The following table contains calculated work function and mean nearest-neighbour distance for 7 films with (11-20) faces that contain silicon. The calculations were done with LDA in Quantum ESPRESSO.

\begin{tabular}{lrrrr}
\hline
crystal & crystal structure & film & work function (eV) & mean nearest-neighbour distance (Å) \\
\hline
BaSi2(11-20) & P6/mmm & 8.1 Å & 3.42 & 2.70 \\
Ba3Sr2Si10(11-20) & – & 10 Å, Sr at the surface & 3.74 & 2.70 \\
Ba3La2Si10(11-20) & – & 10 Å, La at the surface & 4.08 & 2.68 \\
Ba3Sc2Si10(11-20) & – & 10 Å, Sc at the surface & 4.86 & 2.66 \\
Y2Ni2SiTe(11-20) & R3m & 6.4 Å & 3.68 & 2.47 \\
CoNiSi4(11-20) & R-3m & 7.5 Å & 5.21 & 2.28 \\
SiC(11-20) & R-3m & 7.7 Å & 5.07 & 1.67 \\
\hline
\end{tabular}

In general, the mean nearest-neighbour distance is smaller where the work function is larger, though not in every case. For Ba3La2Si10(11-20) and Y2Ni2SiTe(11-20), the trend is reversed: Ba3La2Si10(11-20) has the larger work function of the two (4.08 eV and 3.68 eV), but the mean nearest-neighbour distance of Ba3La2Si10(11-20) (2.68 Å) is larger than that of Y2Ni2SiTe(11-20) (2.47 Å).